The following values of maximum zone-centre phonon frequency without LO shift, mean nearest-neighbour distance and minimum optical phonon frequency were obtained by calculation for 12 crystals of space group Amm2 that contain oxygen. All calculations used SevenNet-l3i5 as implemented in SevenNet.

```
crystal     max. phonon at Γ, no LO shift (cm⁻¹)  mean nearest-neighbour distance (Å)  min. optical phonon at Γ (cm⁻¹)
KAgH2O2                                     3686                                 1.52                          -321.69
MoSnO5                                       830                                 1.92                          -240.89
ZrGe2SnO6                                    786                                 2.04                          -199.27
ZrTiSn2O6                                    833                                 2.00                          -116.35
BaZr2SnO6                                    668                                 2.16                           -96.13
Ba2SrTi3O9                                   748                                 2.07                           -44.56
SrHf2PbO6                                    727                                 2.16                           -36.99
KLaZr2O6                                     723                                 2.20                           -34.93
KLaHf2O6                                     741                                 2.19                           -27.45
BaTiO3                                       553                                 2.07                            13.94
KLaTi2O6                                     716                                 2.07                            59.98
La3AlO6                                      552                                 2.13                            80.26
```

In general, the maximum zone-centre phonon frequency without LO shift is lower where the minimum optical phonon frequency is higher. Compared with BaZr2SnO6, KLaHf2O6 has a higher minimum optical phonon frequency, -27.45 cm⁻¹ against -96.13 cm⁻¹. Its maximum zone-centre phonon frequency without LO shift, however, is higher: 741 cm⁻¹ against 668 cm⁻¹. Averaged over the 4 crystals that contain lanthanum, the minimum optical phonon frequency is 19.46 cm⁻¹, against -130.24 cm⁻¹ for the remaining crystals. Any negative value among the phonon frequencies below stands for an imaginary frequency. It follows that the structure is not stable in this arrangement. These results say nothing about whether every crystal listed can be synthesised. Several exist only on paper.